Table of crystals that contain titanium with densities of states near the Fermi level

Below are 7 crystals that contain titanium. The columns give their densities of states near the Fermi level. These values come from LDA calculations in Elk. All structures had been relaxed with PBEsol before this step. The mean atomic mass is a property of the formula. The calculations do not produce it.

```
crystal   structure  DOS within 0.2 eV of the Fermi level (states/eV per atom)  mean atomic mass (u)
TiAlNi2     Heusler                                                       0.85                 48.06
HfTi3N4      P4/mmm                                                       0.40                 47.26
HfTiRuN3       P3m1                                                       0.40                 61.57
HfTiN2       P4/mmm                                                       0.40                 63.59
TiMoN2        P-6m2                                                       0.36                 42.96
TiNbAlC       P-3m1                                                       0.31                 44.94
TiC          P6_3mc                                                       0.13                 29.94
```

Crystals with a higher density of states near the Fermi level mostly have a higher mean atomic mass as well. This is a tendency, not a strict rule. TiAlNi2 and HfTiN2 go against this tendency. TiAlNi2 has the higher density of states near the Fermi level, 0.85 states/eV per atom against 0.40 states/eV per atom. Yet its mean atomic mass is lower, 48.06 u against 63.59 u. The highest density of states near the Fermi level belongs to TiAlNi2, with 0.85 states/eV per atom. The lowest belongs to TiC, with 0.13 states/eV per atom.